**Calculated density of states near the Fermi level and work function for films that contain palladium**

Below you'll find density of states near the Fermi level and work function for 16 films that contain palladium. These are calculated values (HSE06, run in the unnamed plane-wave code). For the geometries, I used structures that had already been relaxed with r2SCAN, a different method.

```
crystal          crystal structure    film  DOS within 0.2 eV of the Fermi level (states/eV per atom)  work function (eV)
Pd2Te3(11-20)                  R-3  10.6 Å                                                       0.35                 5.1
PdPt2(110)                  I4/mmm   9.8 Å                                                       0.96                 5.5
Ti2Pd(101)                  I4/mmm   5.9 Å                                                       0.83                 3.5
BaPdSiGe2(100)                I4mm   9.0 Å                                                       0.35                 3.6
NiPdSn4(101)                P4/mmm  14.6 Å                                                       0.35                 4.3
ScPd7As2(100)               I4/mmm   6.0 Å                                                       0.26                 4.3
ZrPd7As2(100)               I4/mmm   6.1 Å                                                       0.47                 4.4
BaPdAs(11-20)                P-6m2  10.8 Å                                                       0.55                 3.4
SrPdP(11-20)              P6_3/mmc  10.2 Å                                                       0.54                 3.7
ScInPdPt(110)                F-43m   6.9 Å                                                       0.39                 4.2
AuPd2Te6(10-10)              P-31m  12.3 Å                                                       0.39                 5.0
V4Pd5(001)                  I4/mmm   5.5 Å                                                       0.56                 4.3
Ag2Pd7(10-10)                P-31m   8.3 Å                                                       0.87                 4.6
Ta8Pd(100)                  I4/mmm  19.3 Å                                                       0.68                 3.8
Cu4Pd(010)                    I4/m   7.3 Å                                                       0.21                 4.4
TaPd8(100)                  I4/mmm  16.5 Å                                                       0.45                 4.7
```

The density of states near the Fermi level ranges from 0.21 states/eV per atom for Cu4Pd(010) up to 0.96 states/eV per atom for PdPt2(110). I don't see any clear relation between the density of states near the Fermi level and the work function in this table. With 0.55 states/eV per atom and 0.56 states/eV per atom, BaPdAs(11-20) and V4Pd5(001) are almost level in density of states near the Fermi level. Their work function is another matter: 3.4 eV against 4.3 eV.